Calculations with PBEsol in SIESTA 5.4.2 were carried out for 13 crystals that contain gold, and the resulting volume per atom and density are tabulated below.

```
crystal,structure,volume per atom (Å³),density (g/cm³)
Au2S,Pn-3m,24.2,9.73
AuRuGe2,Pmn2_1,16.4,11.23
Ag3Au3Sb2,R3m,18.9,12.73
YAuO2,R-3m,16.3,8.11
LuAu2,cubic Laves,19.8,15.88
Ag3Au3Sn2,Pm,18.6,12.88
CuAu2,I4/mmm,15.3,16.53
LiAlAgAu,F-43m,15.7,8.97
In4Au3Sn2,P-3m1,24.3,9.78
Mg5Zn5AgAu,Pm,17.4,5.98
Y3Zn2Au,P4/mmm,21.5,7.64
In2AuSn2,I4mm,24.1,9.14
NbAu2,P6/mmm,16.9,15.98
```

The highest density in the table is found for CuAu2 (16.53 g/cm³), the lowest for Mg5Zn5AgAu (5.98 g/cm³). For these crystals, the volume per atom shows no clear dependence on the density. Density is obtained as the mean atomic mass divided by the volume per atom. With the mass in u and the volume in Å³, the quotient is multiplied by 1.6605 to give g/cm³. LiAlAgAu and In2AuSn2 have nearly the same density (8.97 g/cm³ and 9.14 g/cm³), but their volume per atom differs clearly (15.7 Å³ and 24.1 Å³).